# Density and mean nearest-neighbour distance for a set of crystals that contain selenium

With vdW-DF-cx in SIESTA 5.4.2, the density and mean nearest-neighbour distance were calculated for 11 crystals that contain selenium. The table collects the results. Mean atomic masses are derived from the formulas and do not come from the calculations.

| crystal | structure | density (g/cm³) | mean atomic mass (u) | mean nearest-neighbour distance (Å) |
|---|---|---|---|---|
| Ca3SiSe | P3m1 | 2.70 | 45.5 | 2.964 |
| LiCrSeS | R3m | 4.16 | 42.5 | 2.492 |
| AlAgSe2 | I-42d | 4.88 | 73.2 | 2.479 |
| MgZnTeSe | R3m | 4.45 | 74.1 | 2.538 |
| MgIn2Se4 | R-3m | 4.88 | 81.4 | 2.605 |
| Ta2SeS4 | C2/m | 6.82 | 81.3 | 2.433 |
| Hf4Te3Se3S2 | P3m1 | 7.65 | 116.5 | 2.693 |
| Zr2Se3S | P3m1 | 5.16 | 75.2 | 2.670 |
| LiW6Se8 | R-3 | 9.52 | 116.1 | 2.572 |
| GeSnSeS | R3m | 5.22 | 75.6 | 2.775 |
| Mg5SeS4 | R3m | 2.26 | 32.9 | 2.488 |

At the top end of the density range stands LiW6Se8 with 9.52 g/cm³. The bottom end is Mg5SeS4 with 2.26 g/cm³. Crystals with a higher mean atomic mass mostly have a higher density as well, though the rule does not hold for every pair. Not every pair follows this. MgIn2Se4 has a higher mean atomic mass than GeSnSeS, 81.4 u against 75.6 u, yet its density is lower: 4.88 g/cm³ against 5.22 g/cm³. Because density is mean atomic mass over volume per atom, MgIn2Se4 can be less dense than GeSnSeS while having the heavier atoms. Each atom of MgIn2Se4 occupies 27.7 Å³, whereas in GeSnSeS it occupies 24.0 Å³. For the crystals that contain magnesium, 3 in number, the mean density is 3.86 g/cm³. The rest come to 5.76 g/cm³.